The effective hole mass, effective electron mass and formation energy of crystals of 5 elements as calculated

Calculations with PBE in the unnamed plane-wave code supply the effective hole mass, effective electron mass and formation energy of 8 crystals of 5 elements, and the table collects the results.

```
crystal	hole mass (mₑ)	electron mass (mₑ)	formation energy (eV/atom)
Zn3PbTe2SeS (Cm)	0.78	0.29	-0.4600
Mg2Zn2Si4P5N3 (P1)	0.79	0.28	-0.4868
ZnCd3Sn2Se5S (P3m1)	0.96	0.23	-0.4820
AlGa3In3BN8 (Cm)	0.32	0.12	-0.1832
HfSiGeSnO8 (Cmm2)	1.64	0.31	-2.1913
AlGaIn2SeS5 (P1)	0.69	0.07	-0.6177
PbP2H5CI3 (Amm2)	0.77	0.29	-0.0240
MgZn4HgSe2S4 (Cm)	0.41	0.14	-0.7561
```

HfSiGeSnO8 stands out with an effective hole mass of 1.64 mₑ, the largest in the table, while the effective hole mass of AlGa3In3BN8, at 0.32 mₑ, is the smallest. If we order the crystals by effective hole mass, we see that those with a larger effective hole mass mostly also have a larger effective electron mass, though not in every case. Compare ZnCd3Sn2Se5S with PbP2H5CI3: ZnCd3Sn2Se5S has the larger effective hole mass, 0.96 mₑ against 0.77 mₑ, while its effective electron mass of 0.23 mₑ is smaller than the 0.29 mₑ of PbP2H5CI3.